For 19 films with (010) faces we have calculated the band gap, electron affinity and ionisation energy with PBE, and the runs were done in SIESTA. The results are tabulated below. These runs used structures relaxed previously with PBEsol.

```
crystal	crystal structure	film	band gap (eV)	electron affinity (eV)	ionisation energy (eV)
Y2ScInN4(010)	C2/m	5.0 Å	0.1	2.833	2.98
Cu2SnS3(010)	Cc	17.2 Å	0.2	4.680	4.87
Au2O3(010)	Fdd2	9.6 Å	0.2	6.132	6.32
Ga2InP3(010)	Imm2	5.9 Å	0.2	5.003	5.21
PtI2(010)	P2_1/c	12.8 Å	0.4	4.997	5.44
ZrGeO4(010)	Cmmm	10.0 Å	0.6	6.176	6.81
Ta2O5(010)	Pmmn	13.0 Å	0.9	4.564	5.41
Si2GeC(010)	Cm	3.5 Å	0.9	3.931	4.82
PdPtSe4(010)	P2_1/c	5.9 Å	1.0	4.241	5.23
GeSnO4(010)	P2_1/c	7.4 Å	1.0	6.305	7.30
Pb2TeSe(010)	Pmc2_1	7.5 Å	1.1	2.649	3.74
Ga3InAs4(010)	Cm	8.2 Å	1.5	3.590	5.08
AlGaIn2As4(010)	Cm	4.2 Å	1.7	3.415	5.13
Cd5Te4Se(010)	R3m	6.8 Å	1.7	3.467	5.19
Zn5TeSe3S(010)	Imm2	8.0 Å	1.9	3.294	5.16
Na2PbO2(010)	P2_12_12_1	13.5 Å	2.2	1.424	3.66
YNbO4(010)	P2/c	10.8 Å	3.1	3.639	6.76
La3YO6(010)	Cm	3.9 Å	3.3	0.707	4.00
BaCSNCl(010)	P2_1/m	6.9 Å	3.9	1.402	5.25
```

The ionisation energy is highest for GeSnO4(010) (7.30 eV) and lowest for Y2ScInN4(010) (2.98 eV). Where the electron affinity is larger, the ionisation energy is mostly higher as well, though not in every case.

Compare Si2GeC(010) and BaCSNCl(010). Although Si2GeC(010) has the larger electron affinity (3.931 eV, with 1.402 eV for BaCSNCl(010)), its ionisation energy is lower, at 4.82 eV against 5.25 eV. Ga2InP3(010) and YNbO4(010) also break the pattern. Although Ga2InP3(010) has a larger electron affinity than YNbO4(010) (5.003 eV and 3.639 eV respectively), its ionisation energy is lower: 5.21 eV, compared with 6.76 eV. Taking only the 3 crystals that contain germanium gives a mean ionisation energy of 6.31 eV. The rest of the table gives 4.96 eV.